## Crystals that contain rhodium, calculated elastic constant C12, Young's modulus and elastic constant C13

Below are 8 crystals that contain rhodium with their elastic constant C12, Young's modulus and elastic constant C13. Each value was computed in the unnamed plane-wave code at the PBEsol level.

| crystal | structure | C12 (GPa) | Young's modulus (GPa) | C13 (GPa) |
|---|---|---|---|---|
| Al3Rh | P6_3/mmc | 162.88 | 149.9 | 48 |
| NiAgRh2 | I4/mmm | 197.47 | 202.9 | 173 |
| Al2RhMo | P4/mmm | 81.54 | 253.9 | 141 |
| Al2RhRu | P4/mmm | 130.82 | 309.6 | 142 |
| RhW | WC type | 284.49 | 315.5 | 196 |
| Ni2Rh7 | P-31m | 190.29 | 369.1 | 153 |
| TaRh6Mo | P-6m2 | 187.87 | 396.7 | 180 |
| NbRhIr2 | P4/mmm | 210.86 | 503.4 | 229 |

In most cases, where the elastic constant C13 is higher, the elastic constant C12 is higher. Not all pairs follow the trend. Al2RhMo has a higher elastic constant C13 than Al3Rh (141 GPa vs. 48 GPa). Its elastic constant C12 is lower, though: 81.54 GPa vs. 162.88 GPa.

The elastic constant C12 spans from 81.54 GPa for Al2RhMo to 284.49 GPa for RhW. Among the 3 crystals that contain aluminium, the mean elastic constant C12 is 125.08 GPa. Among the others it is 214.20 GPa.